Calculations with PET-OMAD-S in UPET 0.3.1 provide the change in volume per atom, distance to the site's neighbours and substitution energy of the 8 indium-doped crystals compiled below.

```
crystal     crystal structure                      defect  change in volume (%)  mean distance to neighbours (Å)  substitution energy (eV)
Ge6SnC                   P3m1  In-doped, cell of 32 atoms                -0.030                             2.35                     -0.02
ZnCu2GeTe4                I-4  In-doped, cell of 40 atoms                 0.737                             2.78                     -0.63
Ti2AlN               P6_3/mmc  In-doped, cell of 32 atoms                 1.113                             2.92                      0.37
Si                   I4_1/amd  In-doped, cell of 48 atoms                 1.593                             2.75                      0.79
Ta5Si3                 I4/mcm  In-doped, cell of 32 atoms                 1.614                             2.84                      2.17
MnAl12                   Im-3  In-doped, cell of 26 atoms                 1.911                             2.85                      0.63
SiGe2Sn                    Pm  In-doped, cell of 24 atoms                 2.372                             2.58                      0.37
MgZnO2                   Ama2  In-doped, cell of 32 atoms                 2.538                             2.10                      1.14
```

The distance to the site's neighbours ranges from 2.10 Å for In-doped MgZnO2 to 2.92 Å for In-doped Ti2AlN. The change in volume per atom shows no systematic dependence on the distance to the site's neighbours among these crystals. The energies given are for neutral defects, where atoms are exchanged with the pure elements.